## Mean nearest-neighbour distance and density of crystals of space group R3m

We consider 16 crystals of space group R3m. Their mean nearest-neighbour distance and density were calculated with VASP 6.6.1 at the PBEsol level and are listed below. Of the quantities listed, only the mean atomic mass is obtained from the formula rather than from the calculations.

| crystal | mean nearest-neighbour distance (Å) | mean atomic mass (u) | density (g/cm³) |
|---|---|---|---|
| Na2Li2SeO | 2.30 | 26 | 2.59 |
| GaSiP | 2.32 | 43 | 3.55 |
| Cr3PO7 | 1.72 | 27 | 4.00 |
| ScAl2Ga2N5 | 1.93 | 31 | 4.43 |
| Al4Ga3Sb5As2 | 2.58 | 77 | 4.66 |
| ZnGeAsP | 2.34 | 61 | 4.78 |
| Al2In5Sb2As5 | 2.59 | 89 | 5.20 |
| ZnCdAsI | 2.53 | 95 | 5.20 |
| HfNbAl4C5 | 2.05 | 40 | 5.81 |
| GaTlP2 | 2.41 | 84 | 5.96 |
| Ge4Te3Se | 2.73 | 94 | 6.14 |
| Ni2SeS | 2.25 | 57 | 6.66 |
| SnPbTe2 | 3.09 | 145 | 7.33 |
| Ge2PbC | 2.18 | 91 | 7.33 |
| InBBi2 | 2.53 | 136 | 8.54 |
| LaLuCO | 2.45 | 85 | 8.86 |

SnPbTe2 shows the largest mean nearest-neighbour distance in the table (3.09 Å), while the smallest belongs to Cr3PO7 (1.72 Å). A tendency can be seen in the table: a larger mean nearest-neighbour distance mostly comes with a higher mean atomic mass. An exception is Al4Ga3Sb5As2. Its mean nearest-neighbour distance of 2.58 Å exceeds the 2.18 Å of Ge2PbC, but its mean atomic mass, 77 u, is lower than that of Ge2PbC, 91 u. With mean nearest-neighbour distance values of 2.58 Å and 2.53 Å, Al4Ga3Sb5As2 and InBBi2 are close in this respect. Their mean atomic masses, 77 u and 136 u, are not.